Young's modulus, volume per atom and bulk modulus across crystals that contain yttrium

Each row is one of 8 crystals that contain yttrium, with its Young's modulus, volume per atom and bulk modulus as calculated with SevenNet-l3i5+D3(BJ) in SevenNet. Whether all of these crystals can be made is not something these calculations show, and some are known only on paper.

\begin{tabular}{lrrr}
\hline
crystal & Young's modulus (GPa) & volume per atom (Å³) & bulk modulus (GPa) \\
\hline
LaYTa2O8 (P2) & 165.05 & 13.10 & 139.4 \\
Y2SiGeO7 (Cm) & 131.89 & 13.74 & 129.2 \\
LuYO3 (P3m1) & 117.50 & 13.04 & 148.1 \\
Y3SbO6 (R3) & 106.10 & 14.82 & 97.8 \\
RbY2AgF8 (P2/m) & 64.95 & 16.12 & 59.3 \\
RbY2AgF8 (P2\_1/m) & 59.52 & 16.12 & 60.2 \\
LaYI2O2 (Imma) & 45.89 & 24.92 & 30.5 \\
LaYI6 (R3) & 13.86 & 42.58 & 11.3 \\
\hline
\end{tabular}

Most of the time, the crystal with the higher bulk modulus is the one with the smaller volume per atom. The 5 crystals that contain oxygen have a mean bulk modulus of 109.0 GPa, and the rest a mean of 43.6 GPa.